The table below lists the density, minimum optical phonon frequency and volume per atom of 10 crystals that contain tantalum, all calculated with SevenNet-0 in SevenNet.

```
crystal	density (g/cm³)	min. optical phonon at Γ (cm⁻¹)	volume per atom (Å³)
Ta2Nb2RuMoN6 (P-6)	10.059	-73.41	11.40
TaO2 (rutile)	9.842	56.79	11.98
TaPb2BiO6 (P4/mmm)	9.527	-249.04	15.69
Ta2WSi6 (C222)	9.194	71.69	14.33
TaSi2 (Fddd)	8.861	94.61	14.81
TaNbMoP3 (R3)	8.245	87.06	15.53
NaTa2AgO6 (Amm2)	7.699	-35.83	12.70
ZrTaSi4 (C2/m)	6.706	62.54	15.87
TaSi4C5 (R3m)	5.265	79.70	11.14
Ta3NbS10 (Pmm2)	4.995	-97.06	22.71
```

The volume per atom and the minimum optical phonon frequency did not follow each other in any clear way here. The 4 crystals that contain silicon had a mean minimum optical phonon frequency of 77.14 cm⁻¹. The others had a mean of -51.91 cm⁻¹.

The phonon table listed an imaginary mode as a negative frequency. Such a mode meant that the structure was not stable in this form.